Maximum atomic spin moment and maximum gap near the Fermi level of point defects in crystals that contain sulfur

The maximum atomic spin moment and maximum gap near the Fermi level of 10 point defects in crystals that contain sulfur were calculated with r2SCAN in GPAW and are gathered in the table that follows. Atomic positions and cells were taken from a prior relaxation with PBE.

```
crystal    crystal structure                                                              defect  max. spin moment of an atom (μB)  max. gap near the Fermi level (eV)
SiGeS4                   I-4                                          Ga-doped, cell of 30 atoms                               0.1                               2.595
Li4SeS                  R-3m                                           P-doped, cell of 24 atoms                               0.3                               2.473
Al2SeS                     –                                   Sb-doped, sheet, cell of 36 atoms                               0.2                               1.429
K6BiSbS8                  Cm                                                            16.7% Sr                               0.1                               1.106
LiYS2                   R-3m                                                              25% Ti                               0.8                               1.061
CdS                 wurtzite                  5.56% As, −0.8% biaxial strain in the (0001) plane                               0.2                               1.018
AlGa3S6                   Cm                          Ga vacancy (site 3 of 3), cell of 29 atoms                               0.2                               1.010
GaInS3                    Cm                                                              25% Ti                               0.7                               0.732
ZnCdHgS3                P3m1  Cu-doped, +2% biaxial strain in the (0001) plane, cell of 24 atoms                               0.4                               0.631
FeCu2SnS4               Fmm2                                          Ge-doped, cell of 32 atoms                               3.2                               0.313
```

- The maximum atomic spin moment and the maximum gap near the Fermi level largely move against each other, and a smaller maximum gap near the Fermi level is found mostly among the crystals whose maximum atomic spin moment is larger.
- Not every pair follows it, however. For P-doped Li4SeS the maximum atomic spin moment is 0.3 μB and for K6BiSbS8 with 16.7% Sr it is 0.1 μB, so P-doped Li4SeS has the larger maximum atomic spin moment, but its maximum gap near the Fermi level of 2.473 eV is larger than the 1.106 eV found for K6BiSbS8 with 16.7% Sr.
- Of the crystals in the table, Ga-doped SiGeS4 has the largest maximum gap near the Fermi level, at 2.595 eV, and Ge-doped FeCu2SnS4 has the smallest, at 0.313 eV.